We calculated the densities of states near the Fermi level for 13 crystals with the rock-salt structure, using PBE in Elk 10.4.9, and collected the results in the table that follows. The geometries used here come from an earlier relaxation with LDA. The mean atomic mass column is different from the others, since it comes straight from the formula rather than from any calculation.

| crystal | mean atomic mass (u) | DOS within 0.2 eV of the Fermi level (states/eV per atom) |
|---|---|---|
| ScN | 29.48 | 0.0 |
| TiN | 30.94 | 0.4 |
| CrN | 33.00 | 1.0 |
| NbC | 52.46 | 0.4 |
| ZrN | 52.62 | 0.3 |
| ZrSi | 59.65 | 0.2 |
| ZrGe | 81.93 | 0.2 |
| ZrAs | 83.07 | 0.5 |
| NbAs | 83.91 | 0.9 |
| HfB | 94.65 | 0.5 |
| HfC | 95.25 | 0.1 |
| HfN | 96.25 | 0.3 |
| CdTe | 120.00 | 0.4 |

CrN comes out with the highest density of states near the Fermi level in the table, 1.0 states/eV per atom, while ScN has the lowest, 0.0 states/eV per atom. As far as this table goes, the mean atomic mass and the density of states near the Fermi level have no clear connection.